Calculated values of degree of spin polarisation near the Fermi level and net spin moment per atom for 12 crystals of space group R-3m follow. Method: PBE. Program: VASP. Before these calculations, each structure was relaxed with PBEsol. Mean atomic mass is taken from the formula, not from the calculations.

```
crystal     degree of spin polarisation (%)  mean atomic mass (u)  net moment per atom (μB)
Mn2SeO                                    6                 51.21                     2.024
CoW                                      12                121.39                     0.234
Mn2PI                                    27                 66.94                     1.337
CrIn2FeCu4                               36                 73.96                     0.793
Al2Co3Cu3                                42                 52.68                     0.368
Mn3CuO4                                  54                 36.54                     1.660
Co2Ni2Ag                                 75                 68.62                     0.913
Mn2GaCo4Sn                               76                 66.76                     1.138
LiNiO2                                  100                 24.41                     0.250
HfVO4                                   100                 48.90                     0.167
MgFeO2                                  100                 28.04                     1.000
LiFeO2                                  100                 23.70                     0.250
```

Of the listed crystals, 6 contain oxygen. Their mean degree of spin polarisation near the Fermi level is 77 %, against 45 % for the remainder. Where the degree of spin polarisation near the Fermi level is higher, the mean atomic mass is usually lower.

Compare Co2Ni2Ag and Mn2SeO: degree of spin polarisation near the Fermi level 75 % against 6 %, mean atomic mass 68.62 u against 51.21 u. Despite the higher degree of spin polarisation near the Fermi level, Co2Ni2Ag has the higher mean atomic mass. Likewise, Mn2GaCo4Sn has a higher degree of spin polarisation near the Fermi level than Mn3CuO4 (76 %, 54 %), and still its mean atomic mass of 66.76 u is higher than the 36.54 u found for Mn3CuO4.